Listed are 8 crystals that contain thallium with their band gap, mean nearest-neighbour distance and minimum optical phonon frequency, as calculated in SIESTA with PBE.

| crystal | band gap (eV) | mean nearest-neighbour distance (Å) | min. optical phonon at Γ (cm⁻¹) |
|---|---|---|---|
| AlTlAsP (P3m1) | 0.00 | 2.53 | 51.77 |
| AlTlAsP (Pmm2) | 0.00 | 2.50 | 60.71 |
| TiTl2AgF6 (Fm-3m) | 0.00 | 2.25 | -60.29 |
| TlO4F (F-43m) | 0.00 | 2.14 | -603.35 |
| TlCuO (Cmme) | 0.00 | 2.07 | -39.16 |
| NbTlO4 (Cmmm) | 0.95 | 2.04 | -113.63 |
| Tl2SiF6 (Fm-3m) | 4.93 | 2.03 | 49.95 |
| GaTlF4 (I-4m2) | 4.10 | 2.01 | -59.56 |

- In mean nearest-neighbour distance, the table spanned 2.01 Å (GaTlF4) to 2.53 Å (AlTlAsP (P3m1)).
- On the whole, a larger band gap went with a smaller mean nearest-neighbour distance in this table.
- The comparison of Tl2SiF6 with GaTlF4 ran the other way. With 4.93 eV against 4.10 eV, Tl2SiF6 had the larger band gap, yet its mean nearest-neighbour distance of 2.03 Å was larger than the 2.01 Å of GaTlF4.

In the table of phonon frequencies, a negative entry marked an imaginary frequency, which showed that the structure was not stable in this form.